### Crystals of three elements compared by formation energy, volume per atom and density

Below are 9 crystals of three elements with their formation energy, volume per atom and density, all computed at the SevenNet-0+D3(BJ) level using SevenNet.

\begin{tabular}{lrrrr}
\hline
crystal & structure & formation energy (eV/atom) & volume per atom (Å³) & density (g/cm³) \\
\hline
AlGa2Sb3 & C222\_1 & -0.09 & 28.97 & 5.080 \\
Ga5Sb4As & Imm2 & -0.12 & 27.45 & 5.509 \\
Ga5As3P2 & R3m & -0.34 & 21.71 & 4.860 \\
TaSbBr8 & P2/m & -0.99 & 31.41 & 4.980 \\
CsGeI3 & cubic perovskite & -1.16 & 40.68 & 4.786 \\
SrBi2O6 & P-31m & -1.48 & 16.18 & 6.861 \\
Hf3SeS5 & Cm & -1.64 & 21.80 & 6.557 \\
LaTaO4 & P2/c & -3.35 & 13.81 & 7.695 \\
ZrHfO4 & Pc & -3.54 & 11.30 & 8.172 \\
\hline
\end{tabular}

In this set, the formation energy is highest for AlGa2Sb3 (-0.09 eV/atom) and lowest for ZrHfO4 (-3.54 eV/atom). Across the table, density and formation energy mostly move in opposite directions, a higher density usually meaning a lower formation energy. AlGa2Sb3 runs against this trend: its density is higher than that of CsGeI3 (5.080 g/cm³ against 4.786 g/cm³), yet its formation energy, at -0.09 eV/atom, is higher than the -1.16 eV/atom of CsGeI3. Likewise, the formation energy of Ga5Sb4As is higher than that of TaSbBr8 (-0.12 eV/atom against -0.99 eV/atom), even though Ga5Sb4As has the higher density, 5.509 g/cm³ compared with 4.980 g/cm³.